### Films with (110) faces: calculated mean nearest-neighbour distance and surface energy

The mean nearest-neighbour distance and surface energy of 7 films with (110) faces were determined by EAM calculations in LAMMPS 22 Jul 2025 and are presented below.

| crystal | crystal structure | film | mean nearest-neighbour distance (Å) | surface energy (J/m²) |
|---|---|---|---|---|
| W(110) | bcc | 6.8 Å | 2.6791 | 2.312 |
| Fe2NiPt(110) | Pmmm | 4.2 Å | 2.5009 | 2.127 |
| Pt(110) | fcc | 6.9 Å | 2.6051 | 1.762 |
| Fe(110) | bcc | 8.0 Å | 2.4699 | 1.651 |
| AuPd(110) | P4/mmm | 8.0 Å | 2.7490 | 1.316 |
| Zr2Cu(110) | I4/mmm | 11.3 Å | 2.7854 | 1.265 |
| Ag(110) | fcc | 13.2 Å | 2.8429 | 1.017 |

The mean nearest-neighbour distance ranges from 2.4699 Å for Fe(110) to 2.8429 Å for Ag(110). In general, the mean nearest-neighbour distance is smaller where the surface energy is higher, although the relation is not strict. This tendency is not without exceptions. Although W(110) has the higher surface energy (2.312 J/m² against 1.651 J/m² for Fe(110)), its mean nearest-neighbour distance of 2.6791 Å is larger than that of Fe(110), 2.4699 Å.